**Survey of substitution energy and distance to the site's neighbours across tantalum-doped crystals**

For 14 tantalum-doped crystals, the substitution energy and distance to the site's neighbours were calculated with PET-OMat-S using UPET, and the results are collected in the table below.

| crystal | crystal structure | defect | substitution energy (eV) | mean distance to neighbours (Å) |
|---|---|---|---|---|
| Zr2SiGeO8 | I-4 | Ta-doped, cell of 24 atoms | 3.1 | 2.1486 |
| Zr3Hf | P6_3/mmc | Ta-doped, cell of 24 atoms | 0.7 | 3.1622 |
| Nb | bcc | Ta-doped, cell of 32 atoms | 0.0 | 2.8834 |
| MoP2 | P6_3/mmc | Ta-doped, cell of 24 atoms | -0.1 | 2.4597 |
| TiCrCo4 | F-43m | Ta-doped, cell of 24 atoms | 0.2 | 2.7858 |
| Zr2Hf2CN3 | R-3m | Ta-doped, cell of 32 atoms | 1.8 | 2.2505 |
| TiCo3 | Cu3Au type | Ta-doped, cell of 32 atoms | 0.1 | 2.5565 |
| NbC | I4/mmm | Ta-doped, +0.75% biaxial strain in the (001) plane, cell of 32 atoms | -0.3 | 2.2296 |
| Nb3W | Pmmm | Ta-doped, −0.8% biaxial strain in the (100) plane, cell of 32 atoms | 0.0 | 2.8389 |
| ZrHf3O8 | P-4m2 | Ta-doped, cell of 48 atoms | 2.1 | 1.9360 |
| Cu2ZnSnS4 | I-4 | Ta-doped, cell of 32 atoms | -0.7 | 2.3316 |
| Zr2Rh3Mo | R-3m | Ta-doped, −1.5% biaxial strain in the (0001) plane, cell of 24 atoms | 0.8 | 3.0687 |
| Zr2AlRh4Pb | R-3m | Ta-doped, cell of 32 atoms | 1.0 | 2.6599 |
| Ti3Cu | Cu3Au type | Ta-doped, cell of 32 atoms | 0.1 | 2.8193 |

In terms of distance to the site's neighbours, Ta-doped Zr3Hf (3.1622 Å) and Ta-doped ZrHf3O8 (1.9360 Å) mark the two ends of the range. No clear relationship between the distance to the site's neighbours and the substitution energy emerges from this table. Although the distance to the site's neighbours of Ta-doped Zr2Hf2CN3 (2.2505 Å) is close to that of Ta-doped NbC (2.2296 Å), their substitution energies differ markedly: 1.8 eV against -0.3 eV. All defects are taken as neutral, with energies referred to exchange of atoms with the pure elements.